Calculated Fermi velocity and basal-plane Drude plasma energy of crystals of the WC type

The table below gives Fermi velocity and basal-plane Drude plasma energy for 8 crystals of the WC type, calculated with PBE using FLEUR MaX-R8.1. The crystal structures were relaxed beforehand with a different method, PBEsol.

| crystal | mean Fermi velocity (×10⁵ m/s) | basal-plane Drude plasma energy (eV) |
|---|---|---|
| GaAg | 11.7 | 7.660 |
| LiPt | 8.7 | 8.050 |
| CdPd | 7.9 | 6.422 |
| AlCu | 8.3 | 6.189 |
| LiPd | 7.5 | 7.300 |
| ZnPt | 7.2 | 7.076 |
| TiAl | 2.9 | 5.122 |
| MoP | 6.3 | 5.224 |

As a rule, the Fermi velocity is higher where the basal-plane Drude plasma energy is higher. This is a tendency, not a strict law. LiPd and AlCu are an example where the tendency fails: the basal-plane Drude plasma energy of LiPd is higher (7.300 eV against 6.189 eV), and still its Fermi velocity, 7.5 ×10⁵ m/s, is lower than the 8.3 ×10⁵ m/s found for AlCu. The highest Fermi velocity here is that of GaAg, 11.7 ×10⁵ m/s, and the lowest is that of TiAl, 2.9 ×10⁵ m/s.